Listed below are 17 crystals of four elements with their mean nearest-neighbour distance and density, as obtained from CHGNet 0.3.0 calculations in the chgnet package. The mean atomic mass follows directly from the formula of each crystal and is not a result of the calculations.

```
crystal    structure  mean nearest-neighbour distance (Å)  mean atomic mass (u)  density (g/cm³)
HfNbPb2O6     P4/mmm                               2.2201                  78.2             9.20
Hg4TeSeS2      P-4m2                               2.6577                 134.1             7.40
Ba2ZrTaO6     P4/mmm                               2.2534                  64.3             7.21
La2MnFeO6     P4/mmm                               2.1295                  48.5             6.55
Sr2TiTaO6     P4/mmm                               2.1529                  50.0             6.39
LaCuTeS       P2_1/c                               2.5415                  90.5             6.28
Sr2MgWO6        I4/m                               2.1026                  47.9             6.17
Hf2TiVO8          Cm                               1.9110                  48.6             6.03
Ba2ScNbO6       Pmm2                               2.1836                  50.9             5.78
GdErV2O8       I-4m2                               1.8381                  46.2             5.53
ScGa2InN4       P3m1                               2.0127                  44.4             5.47
MgCdCu4O6         Cm                               1.9811                  40.6             5.38
BaSrMn2O6      P-6m2                               2.1114                  43.1             5.23
K2AuWF6        Fm-3m                               2.3883                  57.3             4.13
Cs2KAlI6       Fm-3m                               3.1665                 109.3             3.87
Cs2KInI6       Fm-3m                               3.2974                 118.1             3.84
KNiP3O9           R3                               1.6584                  23.9             2.62
```

- Of all entries, Cs2KInI6 has the largest mean nearest-neighbour distance, 3.2974 Å, and KNiP3O9 the smallest mean nearest-neighbour distance, 1.6584 Å.
- The table shows a tendency for the mean atomic mass to be higher in crystals whose mean nearest-neighbour distance is larger.
- Against the trend, BaSrMn2O6, although its mean nearest-neighbour distance (2.1114 Å) is larger than that of Hf2TiVO8 (1.9110 Å), has a mean atomic mass of 43.1 u, which is lower than the 48.6 u of Hf2TiVO8.

Not all of the crystals listed are necessarily obtainable, and calculations of this kind cannot decide this. Some exist only on paper.